# Calculated densities across crystals of space group Cm that contain selenium

Using MACE-MPA-0 in MACE, we calculated the densities of 13 crystals of space group Cm that contain selenium, and the results are listed below. The mean atomic mass is not a calculated result. It follows directly from the formula.

| crystal | mean atomic mass (u) | density (g/cm³) |
|---|---|---|
| Mg2SeS | 40 | 2.63 |
| CaMg3Se4 | 54 | 3.05 |
| Cu4SeSO10 | 33 | 4.21 |
| MgMnSeO | 44 | 4.56 |
| Zn2SeS | 60 | 4.56 |
| Zn4Cd2Te2SeS3 | 76 | 4.92 |
| Sc2Ge2Te4Se | 92 | 5.38 |
| Na3Tl2Ag3Se4 | 93 | 5.41 |
| Zn2PbTe2Se | 112 | 5.80 |
| Ta3NbSe10 | 102 | 5.98 |
| Zn4Hg4Se3S5 | 91 | 6.12 |
| Pt4Se3S5 | 98 | 7.40 |
| Pt2Pb3SeS4 | 122 | 8.60 |

Of all entries, Pt2Pb3SeS4 has the highest density at 8.60 g/cm³, and Mg2SeS has the lowest density at 2.63 g/cm³. Crystals with a higher density tend to have a higher mean atomic mass as well, though there are exceptions. Exceptions exist. Take Zn4Hg4Se3S5: its density, 6.12 g/cm³, is higher than that of Na3Tl2Ag3Se4, 5.41 g/cm³. Yet its mean atomic mass, 91 u, is lower than that of Na3Tl2Ag3Se4, 93 u. Why is Na3Tl2Ag3Se4 less dense than Zn4Hg4Se3S5 when its atoms are heavier? Its volume per atom is 28.6 Å³, while that of Zn4Hg4Se3S5 is 24.8 Å³. With density equal to mean atomic mass over volume per atom, the larger volume outweighs the extra mass. The 3 crystals that contain magnesium have a mean density of 3.41 g/cm³. The rest average 5.84 g/cm³.